### Change in volume per atom and distance to the site's neighbours of point defects in crystals that contain molybdenum

The following table contains calculated values: the change in volume per atom and distance to the site's neighbours of 11 point defects in crystals that contain molybdenum, obtained with rVV10 in the unnamed plane-wave code.

| crystal | crystal structure | defect | change in volume (%) | mean distance to neighbours (Å) |
|---|---|---|---|---|
| WMo3Te8 | Pmm2 | I-doped, cell of 24 atoms | 0.132 | 2.826 |
| VMoTe3S | P3m1 | I-doped, cell of 24 atoms | -0.025 | 2.740 |
| NbMoTe4 | P-6m2 | Fe-doped, cell of 24 atoms | -0.618 | 2.690 |
| W3MoTe4Se4 | Pm | As-doped, cell of 24 atoms | -3.199 | 2.657 |
| MoSe2 | P6_3/mmc | Mg-doped, cell of 24 atoms | 1.859 | 2.643 |
| W2Mo2TeSe7 | Cm | As-doped, cell of 48 atoms | -0.938 | 2.592 |
| TiWMo2Te8 | Imm2 | As-doped, cell of 24 atoms | -0.978 | 2.542 |
| WMo3Te4S4 | P3m1 | Fe-doped, cell of 36 atoms | -0.326 | 2.522 |
| MoS2 | P6_3/mmc | 25% Cu | -0.060 | 2.347 |
| TiMoSe2S2 | P3m1 | F-doped, cell of 24 atoms | -1.768 | 2.298 |
| MoO3 | P2_1/m | 12.5% Bi | 1.353 | 2.084 |

The distance to the site's neighbours ranges from 2.084 Å for MoO3 with 12.5% Bi to 2.826 Å for I-doped WMo3Te8. Sorting the crystals by distance to the site's neighbours gives no recognizable order in the change in volume per atom. A mean distance to the site's neighbours of 2.653 Å is found for the 7 crystals that contain tellurium, compared with 2.343 Å for the rest. As-doped W3MoTe4Se4 and Mg-doped MoSe2 have nearly the same distance to the site's neighbours (2.657 Å and 2.643 Å) but clearly different changes in volume per atom: -3.199 % and 1.859 %.